### Formation energy, band gap and effective electron mass of crystals of space group Cm that contain oxygen

This table holds the formation energy, band gap and effective electron mass that I calculated for 14 crystals of space group Cm that contain oxygen. The calculations were done with PBEsol in GPAW.

```
crystal,formation energy (eV/atom),band gap (eV),electron mass (mₑ)
Al3InCd2O8,-2.121,1.20,0.266
Mg3Zn3Cd2O8,-1.768,0.60,0.203
Lu2HfSiO7,-3.319,4.32,0.441
ZnCdSi2O6,-2.008,1.42,0.307
Ba2Zr3HfSn2O12,-2.945,2.84,0.780
ZnCd2Sn3O6,-1.266,1.06,0.191
YScO3,-3.525,3.75,2.126
Mg2Al3InO8,-2.648,2.98,0.327
K3TaNb2O9,-2.652,1.99,0.506
CsPTeH2O3,-1.412,2.73,0.666
TaIn2SbO8,-1.839,1.47,0.284
HfGeN2O,-1.298,2.58,0.561
Sc3InO6,-3.058,3.53,0.626
Zn3In2GeO8,-1.581,0.81,0.187
```

Of all the crystals, Lu2HfSiO7 has the largest band gap, at 4.32 eV, and Mg3Zn3Cd2O8 has the smallest, at 0.60 eV. Crystals with a larger band gap mostly have a larger effective electron mass as well. An exception is Lu2HfSiO7: its band gap (4.32 eV) is larger than that of Ba2Zr3HfSn2O12 (2.84 eV), yet its effective electron mass (0.441 mₑ) is smaller than that of Ba2Zr3HfSn2O12 (0.780 mₑ). For the 4 crystals that contain zinc, the band gap averages 0.97 eV. For all other crystals in the table it averages 2.74 eV.